**Band gaps for a set of crystals of two elements: calculated values**

Calculations with PBE0+SOC in the unnamed code were carried out for 9 crystals of two elements. The table gives the resulting band gaps. Unlike the other columns, the mean atomic mass is derived from the formula alone and was not calculated.

```
crystal               band gap (eV)  mean atomic mass (u)
LaS (rock salt)                0.00                 85.48
YSb (rock salt)                0.00                105.33
Sb2Te3 (tetradymite)           0.41                125.26
InN (wurtzite)                 1.28                 64.41
TlI (CsCl type)                1.94                165.64
BAs (zinc blende)              2.75                 42.87
Li2Se (antifluorite)           4.35                 30.95
GeO2 (rutile)                  4.59                 34.88
Ga2O3 (corundum)               5.36                 37.49
```

A higher mean atomic mass mostly goes together with a smaller band gap in this table. One departure from the trend concerns TlI and LaS. With a mean atomic mass of 165.64 u, TlI lies above LaS at 85.48 u, but its band gap, 1.94 eV, is larger than that of LaS, 0.00 eV.